### Crystals that contain aluminium compared by formation energy, mean nearest-neighbour distance and density

Here are 10 crystals that contain aluminium with their formation energy, mean nearest-neighbour distance and density, all calculated with PBE+D3(BJ) in VASP 6.6.1.

| crystal | formation energy (eV/atom) | mean nearest-neighbour distance (Å) | density (g/cm³) |
|---|---|---|---|
| KAlNCl (R3m) | −0.13 | 2.156 | 1.9 |
| Mg10AlBi (C2) | −0.01 | 3.055 | 3.0 |
| Al2GaPN4 (Pmm2) | −0.27 | 1.788 | 3.5 |
| AlPSe4 (I222) | −0.32 | 2.266 | 3.9 |
| Al6In2Te2Se3S3 (P3m1) | −0.54 | 2.515 | 3.9 |
| Al4B4Sb3AsN4 (P-6m2) | 0.23 | 1.949 | 4.0 |
| GaAlN2 (Amm2) | −0.59 | 1.826 | 4.1 |
| AlAs (rock salt) | −0.22 | 2.617 | 4.7 |
| AlGaIn2Se3S (P3m1) | −0.54 | 2.535 | 4.7 |
| AlGa2B3As6 (P3m1) | 0.17 | 2.236 | 5.5 |

Here the density and the formation energy seem unrelated, at least in any way the table makes clear. Al4B4Sb3AsN4 has the highest formation energy in the table, 0.23 eV/atom, and GaAlN2 the lowest, −0.59 eV/atom. Averaged over the crystals that contain arsenic, 3 in all, the formation energy is 0.06 eV/atom. For the rest it is −0.34 eV/atom.